# Crystals that contain selenium compared by volume per atom, formation energy and density

The following table collects calculated volume per atom, formation energy and density for 16 crystals that contain selenium. We obtain them with PBE+D3(BJ) in VASP. The formula alone fixes the mean atomic mass, so this column does not depend on the calculations.

| crystal | structure | volume per atom (Å³) | formation energy (eV/atom) | mean atomic mass (u) | density (g/cm³) |
|---|---|---|---|---|---|
| ReSeS | P3m1 | 17.9 | -0.2411 | 99.08 | 9.209 |
| NbWSe4 | C2/m | 20.4 | -0.6961 | 98.77 | 8.031 |
| V2Te2SeS | P3m1 | 20.4 | -0.5286 | 78.02 | 6.338 |
| GeSeS | P2/m | 20.8 | -0.2375 | 61.22 | 4.878 |
| TaNbW2TeSe7 | Cm | 21.0 | -0.6201 | 110.16 | 8.698 |
| CdSe | NiAs type | 23.0 | -0.4578 | 95.69 | 6.912 |
| Mg2SiSe6S | R3 | 23.1 | -0.5333 | 58.26 | 4.181 |
| Zn4TeSe2S | P3m1 | 23.2 | -0.5959 | 72.39 | 5.187 |
| Hf3TeSe2S3 | C2/m | 23.7 | -1.4100 | 101.91 | 7.128 |
| Sn2Se3S | Pm | 24.8 | -0.4021 | 84.40 | 5.649 |
| Nb4Te7Se | Pm | 24.8 | -0.4612 | 111.98 | 7.483 |
| HgAsSe3 | C2/m | 25.8 | 0.0132 | 102.48 | 6.605 |
| Ga3Sb3Te5Se4 | Cm | 26.6 | -0.2169 | 101.89 | 6.361 |
| In2SbAsTe5Se | Pm | 28.7 | -0.1832 | 114.33 | 6.620 |
| Bi4Sb4Te6Se5S | Pm | 29.5 | -0.2746 | 125.77 | 7.072 |
| Bi3SbTe5Se | Cm | 32.2 | -0.2220 | 146.57 | 7.556 |

When we move to crystals whose mean atomic mass is higher, the density mostly becomes higher too. The tendency does not hold for In2SbAsTe5Se and ReSeS. Although In2SbAsTe5Se has a higher mean atomic mass (114.33 u against 99.08 u), its density is lower than that of ReSeS (6.620 g/cm³ against 9.209 g/cm³).

More room per atom explains the lower density of In2SbAsTe5Se: each atom occupies 28.7 Å³, against 17.9 Å³ in ReSeS. This difference exceeds the effect of its heavier atoms. The comparison of HgAsSe3 with NbWSe4 shows the same kind of departure. With 102.48 u against 98.77 u, HgAsSe3 has the higher mean atomic mass, but its density of 6.605 g/cm³ is lower than that of NbWSe4, which is 8.031 g/cm³. Although the atoms of HgAsSe3 are heavier, it is the less dense of the two, because they take up more room: 25.8 Å³ per atom against 20.4 Å³ for NbWSe4. Of all entries, ReSeS has the highest density, at 9.209 g/cm³, and Mg2SiSe6S the lowest density, at 4.181 g/cm³. The 3 crystals that contain niobium have a mean density of 8.071 g/cm³, the others a mean of 6.438 g/cm³.